The table below lists the surface energy, mean nearest-neighbour distance and density of states near the Fermi level of 17 films that contain carbon, as calculated with PBEsol in GPAW.

```
crystal           crystal structure    film  surface energy (J/m²)  mean nearest-neighbour distance (Å)  DOS within 0.2 eV of the Fermi level (states/eV per atom)
Ge3Sn2C(11-20)                 P3m1   5.9 Å                   0.56                               2.2686                                                       0.39
Ge3C2(110)                     Imm2   4.9 Å                   1.72                               2.0042                                                       0.31
Si3GeSnC3(11-20)               P3m1   6.7 Å                   1.21                               1.9423                                                       0.27
WMoC2(11-20)                  P-6m2   5.8 Å                   3.96                               2.0829                                                       0.58
Si3C(110)                      Imm2  12.9 Å                   1.51                               1.8889                                                       0.16
Ga13C2(11-20)                  R-3m   7.6 Å                   1.04                               2.1881                                                       0.28
TaWC2(010)                     C2/m   7.8 Å                   3.15                               2.0964                                                       0.45
WC(001)                        Cmcm   8.9 Å                   3.57                               2.0471                                                       0.55
TaSiC2(11-20)                P6_3mc   8.0 Å                   2.06                               1.9067                                                       0.32
Zr3MoC4(010)                   C2/m   6.5 Å                   3.06                               2.1091                                                       0.38
Ge3C(100)                     P-4m2   5.4 Å                   1.10                               2.1576                                                       0.30
GeC(001)                  rock salt  15.2 Å                   0.92                               2.1528                                                       0.40
ZrHf2WC4(010)                  C2/m   6.4 Å                   3.34                               2.1079                                                       0.43
CsC8(10-10)                  P6/mmm  12.9 Å                   2.59                               1.6244                                                       0.52
TiTaC(11-20)                    R3m   4.6 Å                   3.40                               2.0502                                                       1.00
MoC(10-10)                NiAs type  10.0 Å                   2.50                               2.1333                                                       0.41
MoSiC2(10-10)                P6_3mc  10.7 Å                   1.78                               1.8951                                                       0.38
```

Of the crystals listed, TiTaC(11-20) has the highest density of states near the Fermi level, 1.00 states/eV per atom, and Si3C(110) has the lowest density of states near the Fermi level, 0.16 states/eV per atom. A broad positive relation between surface energy and density of states near the Fermi level is observed: a higher surface energy mostly goes with a higher density of states near the Fermi level. This does not hold for Ge3C2(110) compared with GeC(001). With a higher surface energy, 1.72 J/m² versus 0.92 J/m², Ge3C2(110) nonetheless has a lower density of states near the Fermi level, 0.31 states/eV per atom versus 0.40 states/eV per atom. Similarly, the results for Si3C(110) and Ge3Sn2C(11-20) do not fit the tendency. With 1.51 J/m² and 0.56 J/m², respectively, the surface energy is higher for Si3C(110), but the density of states near the Fermi level of Si3C(110), 0.16 states/eV per atom, is lower than that of Ge3Sn2C(11-20), 0.39 states/eV per atom. The surface energy hardly distinguishes ZrHf2WC4(010) from TiTaC(11-20), at 3.34 J/m² and 3.40 J/m², whereas their densities of states near the Fermi level differ markedly, 0.43 states/eV per atom against 1.00 states/eV per atom. The mean density of states near the Fermi level is 0.59 states/eV per atom among the 3 crystals that contain tantalum and 0.38 states/eV per atom among those that do not.